Computed values of elastic constant C33 and Drude plasma energy across crystals that contain indium

For 9 crystals that contain indium, the elastic constant C33 and Drude plasma energy were calculated with PBEsol using the unnamed code. The results are collected in the following table.

```
crystal    structure  C33 (GPa)  Drude plasma energy (eV)
In5Sn            R32       59.2                      9.01
Ti2InW        P4/mmm      182.7                      3.79
SrMg2ZnIn       I4mm       60.1                      5.97
TiInN2        P4/mmm      289.1                      4.78
Zn2InN          R-3m      117.0                      5.18
InCd2N          R-3m       98.2                      5.11
In2Au2Sn       P-3m1       80.5                      7.71
InPd5            R32      285.1                      4.70
InNiCu          I4mm      175.6                      6.87
```

No crystal in the table exceeds the elastic constant C33 of TiInN2, which is 289.1 GPa, and none falls below that of In5Sn, which is 59.2 GPa. In general, the elastic constant C33 is lower where the Drude plasma energy is higher, with some exceptions. Not every pair follows the trend, however. TiInN2 has a higher Drude plasma energy than Ti2InW, with 4.78 eV compared with 3.79 eV, but its elastic constant C33 of 289.1 GPa is higher than the 182.7 GPa of Ti2InW. Another exception is found for InNiCu and InCd2N. Although InNiCu has the higher Drude plasma energy, at 6.87 eV against 5.11 eV, its elastic constant C33 of 175.6 GPa is higher than the 98.2 GPa obtained for InCd2N.